## Crystals of space group R-3m that contain lithium: mean nearest-neighbour distance, density and lattice parameter c

Table entries give the mean nearest-neighbour distance, density and lattice parameter c for 7 crystals of space group R-3m that contain lithium. These values come from HSE06 calculations carried out in VASP 6.6.1. The column of mean atomic masses is derived from the formula, not from the calculations.

```
crystal,mean atomic mass (u),mean nearest-neighbour distance (Å),density (g/cm³),c (Å)
LiInSe2,69.93,2.7670,5.405,19.435
LiInS2,46.47,2.6374,4.140,18.483
Li4IN,28.11,2.1511,3.032,21.706
Li4BrN,20.28,2.0978,2.498,20.513
LiN3,12.24,1.4410,1.820,14.280
Li4NF,10.13,1.9873,1.705,17.411
Li,6.94,3.0521,0.562,22.289
```

The ranking by density reproduces the ranking by mean atomic mass for every crystal in the table. The density ranges from 0.562 g/cm³ for Li to 5.405 g/cm³ for LiInSe2.